We tabulate the band gap and ionisation energy for 10 films with (11-20) faces. Every entry was calculated. The method is HSE06, and the program is VASP. The structures used here come from a relaxation with PBE.

```
crystal           crystal structure                     film  band gap (eV)  ionisation energy (eV)
LuF3(11-20)                   P-3m1                    7.7 Å           8.75                  10.391
Mg2ZnCdO4(11-20)                R3m                    7.8 Å           2.63                   6.836
Al2PN(11-20)                    R3m                    3.4 Å           3.56                   6.460
Al4GaP5(11-20)                  R3m                    3.9 Å           2.96                   6.451
MnCdS2(11-20)                   R3m                    8.2 Å           2.22                   5.863
AlGaInAs3(11-20)               P3m1                    6.2 Å           1.01                   5.536
Si3GeSn2(11-20)                P3m1          4.2 Å, H-capped           2.69                   5.483
GeSnTeSe(11-20)                 R3m                    6.3 Å           0.91                   4.997
Ge2PbTe3(11-20)                   –  13 Å, Pb at the surface           0.86                   4.438
Y2ScAlN4(11-20)                 R3m                    8.2 Å           1.56                   3.567
```

The ionisation energy mostly grows with the band gap. A few crystals may break this pattern. An exception: Al4GaP5(11-20) has a band gap of 2.96 eV, above the 2.63 eV of Mg2ZnCdO4(11-20). Its ionisation energy, 6.451 eV, is lower than the 6.836 eV of Mg2ZnCdO4(11-20). LuF3(11-20) has the highest ionisation energy in the table, at 10.391 eV. Y2ScAlN4(11-20) has the lowest, at 3.567 eV.